# Crystals of space group R-3 and their calculated density, volume per atom and c-axis lattice thermal conductivity at 300 K

Calculations with UPET at the PET-OMat-S level yielded the density, volume per atom and c-axis lattice thermal conductivity at 300 K reported below for 8 crystals of space group R-3. Unlike the other columns, the mean atomic mass was obtained from the formula rather than from the calculations.

```json
[
  {"crystal": "MgSnO3", "density (g/cm³)": 5.41, "volume per atom (Å³)": 11.733, "mean atomic mass (u)": 38.20, "c-axis lattice thermal conductivity at 300 K (W/(m K))": 9.1},
  {"crystal": "CaMgC2O6", "density (g/cm³)": 2.77, "volume per atom (Å³)": 11.057, "mean atomic mass (u)": 18.44, "c-axis lattice thermal conductivity at 300 K (W/(m K))": 5.5},
  {"crystal": "CdSnO3", "density (g/cm³)": 6.81, "volume per atom (Å³)": 13.615, "mean atomic mass (u)": 55.82, "c-axis lattice thermal conductivity at 300 K (W/(m K))": 4.8},
  {"crystal": "CaZnC2O6", "density (g/cm³)": 3.35, "volume per atom (Å³)": 11.167, "mean atomic mass (u)": 22.55, "c-axis lattice thermal conductivity at 300 K (W/(m K))": 2.8},
  {"crystal": "KTaO3", "density (g/cm³)": 5.63, "volume per atom (Å³)": 15.810, "mean atomic mass (u)": 53.61, "c-axis lattice thermal conductivity at 300 K (W/(m K))": 1.9},
  {"crystal": "KAlC2O6", "density (g/cm³)": 2.60, "volume per atom (Å³)": 11.875, "mean atomic mass (u)": 18.61, "c-axis lattice thermal conductivity at 300 K (W/(m K))": 1.8},
  {"crystal": "RbAlC2O6", "density (g/cm³)": 3.06, "volume per atom (Å³)": 12.631, "mean atomic mass (u)": 23.25, "c-axis lattice thermal conductivity at 300 K (W/(m K))": 1.6},
  {"crystal": "CsAlC2O6", "density (g/cm³)": 3.43, "volume per atom (Å³)": 13.547, "mean atomic mass (u)": 27.99, "c-axis lattice thermal conductivity at 300 K (W/(m K))": 1.5}
]
```

A larger volume per atom is mostly found in crystals whose mean atomic mass is also higher. Not all pairs follow the trend. For MgSnO3, the mean atomic mass is higher than for RbAlC2O6 (38.20 u against 23.25 u), while the volume per atom of MgSnO3 (11.733 Å³) is smaller than that of RbAlC2O6 (12.631 Å³). The volume per atom ranges from 11.057 Å³ for CaMgC2O6 to 15.810 Å³ for KTaO3.